# Point defects in crystals that contain nitrogen: substitution energy and density of states near the Fermi level

Here we compare 12 point defects in crystals that contain nitrogen. For each, the table gives the substitution energy and density of states near the Fermi level. These were calculated with PBEsol, using the unnamed code.

```
crystal     crystal structure                      defect  substitution energy (eV)  DOS within 0.4 eV of the Fermi level (states/eV per atom)
HfN                 rock salt  As-doped, cell of 54 atoms                      5.33                                                      0.295
NbN                   WC type  Pd-doped, cell of 36 atoms                      3.97                                                      0.200
ZrHf2Ta3N6               P3m1   P-doped, cell of 48 atoms                      3.72                                                      0.298
TiCrN2                   R-3m   W-doped, cell of 28 atoms                      3.66                                                      0.428
ZrN                 rock salt  Mo-doped, cell of 32 atoms                      3.24                                                      0.322
Ti4MoN5                  C2/m   C-doped, cell of 30 atoms                      1.36                                                      0.398
V2N3                    P-3m1  Mo-doped, cell of 35 atoms                      1.16                                                      0.454
Zr8C3N5                    Cm   B-doped, cell of 48 atoms                      0.93                                                      0.280
InBSbN                    R3m   S-doped, cell of 28 atoms                      0.18                                                      0.144
Sc3InN                  Pm-3m  Pb-doped, cell of 35 atoms                      0.17                                                      0.478
Hf2Ti2NbN5                R3m  Ta-doped, cell of 40 atoms                      0.14                                                      0.380
HfNbCN                    R3m  Ta-doped, cell of 28 atoms                     -0.06                                                      0.306
```

As-doped HfN has the highest substitution energy here, 5.33 eV. Ta-doped HfNbCN has the lowest, -0.06 eV. There is no clear tendency linking the density of states near the Fermi level to the substitution energy here. The defects are neutral. Their energies are for atoms exchanged with the pure elements.